## Calculated lattice parameter a and density of crystals of space group P4_2/mnm that contain fluorine

The lattice parameter a and density shown here for 7 crystals of space group P4_2/mnm that contain fluorine were not measured but calculated, with PET-OMat-S as implemented in UPET.

| crystal | a (Å) | density (g/cm³) |
|---|---|---|
| ZnF2 | 4.80 | 4.7 |
| CoF2 | 4.77 | 4.4 |
| CuF2 | 4.65 | 4.9 |
| FeF2 | 4.81 | 4.1 |
| Li2MnF6 | 4.64 | 3.1 |
| CrF2 | 4.78 | 3.7 |
| MgF2 | 4.69 | 3.0 |

The values in the table gave no indication that the lattice parameter a depended on the density in a systematic way. The largest lattice parameter a in the table was found for FeF2 (4.81 Å), the smallest for Li2MnF6 (4.64 Å).